### Density, formation energy and volume per atom of crystals of two elements

Here we give the density, formation energy and volume per atom of 8 crystals of two elements. The values come from SevenNet-l3i5 calculations in SevenNet 0.13.0. The mean atomic mass needs no calculation. The formula fixes it.

\begin{tabular}{lrrrrr}
\hline
crystal & structure & density (g/cm³) & mean atomic mass (u) & formation energy (eV/atom) & volume per atom (Å³) \\
\hline
Sr3Ca5 & I4/mmm & 2.0 & 58 & 0.02 & 46.941 \\
Sr3As4 & Fdd2 & 4.6 & 80 & -0.96 & 29.270 \\
ZrSe2 & Pca2\_1 & 5.8 & 83 & -1.19 & 23.585 \\
Zr3P4 & I-43d & 5.4 & 57 & -1.06 & 17.599 \\
MoAs & NiAs type & 8.7 & 85 & -0.15 & 16.349 \\
Ni4W & I4/m & 11.9 & 84 & -0.14 & 11.707 \\
GaNi3 & Cu3Au type & 8.9 & 61 & -0.31 & 11.433 \\
CuO & P4\_2/mmc & 5.9 & 40 & -0.59 & 11.132 \\
\hline
\end{tabular}

We see no clear link between the formation energy and the density in these data. The formation energy ranges from -1.19 eV/atom for ZrSe2 to 0.02 eV/atom for Sr3Ca5.